Computed band gap, effective electron mass and effective hole mass of crystals of three elements

Collected below are the band gap, effective electron mass and effective hole mass of 8 crystals of three elements, obtained from SCAN calculations carried out with VASP 6.6.1. Geometries were taken from an earlier relaxation with r2SCAN+D3(BJ). As for the mean atomic mass, it follows from the formula alone and is not a product of the calculations.

| crystal | structure | band gap (eV) | electron mass (mₑ) | hole mass (mₑ) | mean atomic mass (u) |
|---|---|---|---|---|---|
| H3C3S | P2_1/c | 1.637 | 2.9 | 0.868 | 10.2 |
| HgPbTe2 | R3m | 0.486 | 0.3 | 0.402 | 165.7 |
| MoSeS | P6_3mc | 0.919 | 0.6 | 0.808 | 69.0 |
| GeSn2Se6 | C2/m | 0.449 | 0.3 | 0.423 | 87.1 |
| HfPt2S6 | P-31m | 1.345 | 1.1 | 0.701 | 84.6 |
| Sn3Se4S2 | P3m1 | 0.900 | 0.4 | 0.634 | 81.8 |
| MgSn5O6 | P4mm | 0.562 | 0.4 | 1.312 | 59.5 |
| MgSn5O6 | Cm | 0.901 | 0.3 | 0.793 | 59.5 |

The table shows a general tendency for the band gap to rise with the effective electron mass, even if individual crystals depart from it. A comparison of MgSn5O6 (P4mm) with MgSn5O6 (Cm) runs the other way. With 0.4 mₑ against 0.3 mₑ, the effective electron mass of MgSn5O6 (P4mm) is larger, while its band gap, 0.562 eV against 0.901 eV, is smaller. Averaged over the 4 crystals that contain sulfur, the effective electron mass is 1.2 mₑ, whereas the others average 0.3 mₑ.